## Point defects in crystals that contain lanthanum and their substitution energy and gap between filled and empty levels

Here are 10 point defects in crystals that contain lanthanum, and for each one we've got the substitution energy and gap between filled and empty levels, computed with PBEsol using GPAW 26.7.0.

| crystal | crystal structure | defect | substitution energy (eV) | gap between filled and empty levels (eV) |
|---|---|---|---|---|
| LaTiNO2 | I2_12_12_1 | Y-doped, cell of 30 atoms | 0.16 | 1.46 |
| LaCuSO | P4/nmm | Se-doped, cell of 32 atoms | 0.27 | 1.54 |
| LaYTa2O8 | P2 | Nb-doped, cell of 24 atoms | 0.34 | 3.59 |
| LaPtSb | half-Heusler | Sn-doped, cell of 24 atoms | 0.65 | 0.00 |
| KLaHf2O6 | I-42m | Sc-doped, cell of 40 atoms | 1.00 | 3.77 |
| LaCO | C2/m | B-doped, cell of 24 atoms | 2.38 | 0.56 |
| La2Ti2O7 | Fd-3m | Al-doped, cell of 44 atoms | 3.33 | 0.00 |
| LaTaN2O | Fmmm | C-doped, cell of 30 atoms | 3.63 | 0.00 |
| La2O3 | P-3m1 | P-doped, +1.5% biaxial strain in the (0001) plane, cell of 30 atoms | 5.60 | 0.00 |
| LaYNb2O8 | C2 | Sn-doped, cell of 24 atoms | 6.39 | 0.00 |

Substitution energy and gap between filled and empty levels mostly pull in opposite directions in this table. It doesn't hold for Sc-doped KLaHf2O6 compared with Y-doped LaTiNO2. Its substitution energy is higher (1.00 eV against 0.16 eV), yet its gap between filled and empty levels, at 3.77 eV, is larger than that of Y-doped LaTiNO2, at 1.46 eV.

All defects are taken as neutral. Their energies refer to exchanging atoms with the pure elements.